Here 13 crystals of space group R3m appear with their formation energy, mean nearest-neighbour distance and density, each computed with LDA using CP2K.

| crystal | formation energy (eV/atom) | mean nearest-neighbour distance (Å) | density (g/cm³) |
|---|---|---|---|
| ScBi2SbS6 | -0.78 | 2.663 | 5.63 |
| CdHgSeS | -0.40 | 2.542 | 6.74 |
| SnPb4Te4Se | -0.37 | 3.108 | 8.31 |
| In2Sb2Te3Se3 | -0.30 | 2.866 | 6.57 |
| GeBi2Te2S2 | -0.25 | 2.850 | 7.17 |
| Tl3AsSe3 | -0.24 | 2.697 | 8.17 |
| Al2Ga5Sb4As3 | -0.23 | 2.512 | 5.19 |
| AlInSbN | -0.14 | 2.135 | 5.53 |
| InGe2SbTe5 | -0.13 | 2.894 | 6.58 |
| Ge4Te3Se | -0.09 | 2.707 | 6.23 |
| BiPTe2S | -0.08 | 2.795 | 6.74 |
| SnPbAs2 | 0.08 | 2.618 | 6.23 |
| SiSnAsP | 0.11 | 2.366 | 4.89 |

A higher density tends to go with a larger mean nearest-neighbour distance. CdHgSeS breaks the pattern relative to Ge4Te3Se. Its density is higher (6.74 g/cm³ against 6.23 g/cm³), and still its mean nearest-neighbour distance is smaller (2.542 Å against 2.707 Å). The mean density is 7.20 g/cm³ for the 5 crystals that contain selenium and 6.00 g/cm³ for all others.